This table gives calculated values of the mean nearest-neighbour distance and density for 12 crystals of space group P4mm. The calculations used PET-MAD-S 1.6 as implemented in UPET. The column for mean atomic mass is derived from the formula rather than from the calculations.

```
crystal      mean nearest-neighbour distance (Å)  mean atomic mass (u)  density (g/cm³)
Cu2Hg3Pt3                                  2.739                   164            16.30
ZnInCdPt                                   2.782                   122            11.30
TiCu2W                                     2.590                    90            10.73
HgSn2Pb2Te5                                3.050                   149             7.69
ZrHfCu2Si4                                 2.529                    64             6.94
Ti2Al10W3Mo                                2.692                    63             6.90
CaZr3Pb2O9                                 2.124                    58             6.68
Li2PbBiP                                   2.682                    92             6.21
ScAl2GaN4                                  2.001                    28             4.97
Y3Ti3Al2C2                                 2.364                    49             4.30
KSnO3                                      2.148                    41             4.18
Cs2Ca2AsP                                  3.186                    75             3.48
```

- On the whole, the mean nearest-neighbour distance and the mean atomic mass rise together: where the mean nearest-neighbour distance is larger, the mean atomic mass is mostly higher too.
- Cs2Ca2AsP and Cu2Hg3Pt3 go against this tendency. The mean nearest-neighbour distance of Cs2Ca2AsP is larger (3.186 Å against 2.739 Å), while its mean atomic mass is lower: 75 u against 164 u.
- Ti2Al10W3Mo and TiCu2W also go against the trend. Ti2Al10W3Mo has the larger mean nearest-neighbour distance of the two, 2.692 Å against 2.590 Å, and still its mean atomic mass is lower, with 63 u for Ti2Al10W3Mo and 90 u for TiCu2W.
- Although their mean nearest-neighbour distance is almost identical, at 2.739 Å for Cu2Hg3Pt3 and 2.692 Å for Ti2Al10W3Mo, the two differ clearly in mean atomic mass, with 164 u and 63 u.

Not all of these crystals have necessarily been made. Such calculations cannot tell which can be, and some exist only on paper.